Table of computed elastic constant C33, elastic constant C44 and Poisson's ratio for crystals that contain gallium

The table lists the elastic constant C33, elastic constant C44 and Poisson's ratio of 8 crystals that contain gallium. We calculate all values with PET-MAD-S 1.6 in UPET.

\begin{tabular}{lrrrr}
\hline
crystal & structure & C33 (GPa) & C44 (GPa) & Poisson's ratio \\
\hline
Ga2InB3N6 & P3m1 & 665.68 & 73 & 0.37 \\
Ga2SbAsN2 & P3m1 & 138.05 & 37 & 0.37 \\
AlGaBN3 & P3m1 & 587.51 & 110 & 0.31 \\
Li2AlGaTe4 & I-4 & 41.87 & 20 & 0.29 \\
Ga3InSb2P2 & R3m & 119.56 & 30 & 0.26 \\
Al5GaP6 & P31m & 176.44 & 40 & 0.25 \\
Al3Ga2As3P2 & R3m & 147.09 & 38 & 0.25 \\
Ga5As2P3 & R3m & 151.12 & 40 & 0.24 \\
\hline
\end{tabular}

The elastic constant C44 ranges from 20 GPa for Li2AlGaTe4 to 110 GPa for AlGaBN3. The elastic constant C33 and the elastic constant C44 follow a common trend: where the elastic constant C33 is higher, the elastic constant C44 is usually higher too.

One exception is Ga2InB3N6: its elastic constant C33 is higher than that of AlGaBN3 (665.68 GPa against 587.51 GPa), yet its elastic constant C44 is lower (73 GPa against 110 GPa). Averaged over the 3 crystals that contain nitrogen, the elastic constant C44 is 73 GPa. The other crystals give a mean of 34 GPa.